# On the minimum direct gap and lattice parameter a of crystals of space group R-3m that contain selenium

The table lists minimum direct gap and lattice parameter a for 7 crystals of space group R-3m that contain selenium, calculated with r2SCAN+D4 in VASP 6.6.1. The column of mean atomic mass needs no calculation, since the formula fixes it.

```
crystal   minimum direct gap (eV)  a (Å)  mean atomic mass (u)
K4SeS                        2.65   5.32                  44.6
Sb2Te2Se                     0.21   4.20                 115.5
Bi2Se3                       0.66   4.14                 131.0
Sb2TeSe2                     0.61   4.12                 105.8
Sb2Se3                       0.20   4.03                  96.1
NaInSe2                      1.75   3.98                  73.9
LiInSe2                      1.51   3.91                  69.9
```

Sorting by the mean atomic mass gives no clear trend in the lattice parameter a. Of all entries, K4SeS has the largest lattice parameter a, at 5.32 Å, and LiInSe2 the smallest, at 3.91 Å.